## A survey of density of states near the Fermi level and work function in films with (100) faces

All entries in the table below, the density of states near the Fermi level and work function of 18 films with (100) faces, are results of calculations with r2SCAN+rVV10 performed in VASP 6.6.1. These calculations start from structures previously relaxed with r2SCAN.

| crystal | crystal structure | film | DOS within 0.2 eV of the Fermi level (states/eV per atom) | work function (eV) |
|---|---|---|---|---|
| Ni2Cu5(100) | C2/m | 8.2 Å | 0.64 | 4.6 |
| TiSi(100) | Cmmm | 3.6 Å | 0.95 | 3.8 |
| Cr2In(100) | I4/mmm | 9.0 Å | 0.65 | 4.1 |
| TiNbSi2Ge2(100) | C2 | 8.5 Å | 0.50 | 4.3 |
| ThSb2(100) | P4/nmm | 10.9 Å | 0.48 | 4.2 |
| Hf3Si2(100) | P4/mbm | 14.0 Å | 0.72 | 4.0 |
| WMo2(100) | Fmmm | 7.8 Å | 0.89 | 4.2 |
| NiAs2(100) | Pnnm | 7.1 Å | 0.47 | 5.0 |
| NiPtGe2(100) | Pmn2_1 | 7.2 Å | 0.47 | 4.8 |
| NiSi(100) | Pmmn | 8.8 Å | 0.38 | 4.9 |
| Ti2SiGe(100) | C2/m | 8.7 Å | 0.64 | 3.8 |
| LaOs2Si2(100) | I4/mmm | 8.4 Å | 0.82 | 4.3 |
| CoPtSiGe(100) | Pmn2_1 | 8.7 Å | 0.52 | 4.9 |
| CoNiSi2(100) | P2_1 | 13.2 Å | 0.31 | 5.1 |
| NiPtSi2(100) | Pmn2_1 | 5.2 Å | 0.42 | 4.8 |
| Ti2Mo3(100) | C2/m | 6.3 Å | 1.20 | 3.5 |
| NbWSi2Ge2(100) | C2/m | 16.3 Å | 0.42 | 4.4 |
| SrPd2Ge2(100) | I4/mmm | 8.7 Å | 0.54 | 3.9 |

Of the crystals in the table, Ti2Mo3(100) has the highest density of states near the Fermi level, at 1.20 states/eV per atom, and CoNiSi2(100) the lowest, at 0.31 states/eV per atom. There is a general tendency for the density of states near the Fermi level to be lower where the work function is larger. One exception is LaOs2Si2(100): its work function of 4.3 eV is larger than that of SrPd2Ge2(100) (3.9 eV), but its density of states near the Fermi level, 0.82 states/eV per atom, is higher than the 0.54 states/eV per atom of SrPd2Ge2(100). A further exception involves Ni2Cu5(100) and ThSb2(100): Ni2Cu5(100) has the larger work function (4.6 eV against 4.2 eV), yet its density of states near the Fermi level is higher than that of ThSb2(100) (0.64 states/eV per atom against 0.48 states/eV per atom). A useful split is between the 4 crystals that contain titanium and the others. The mean density of states near the Fermi level is 0.82 states/eV per atom for the former and 0.55 states/eV per atom for the latter.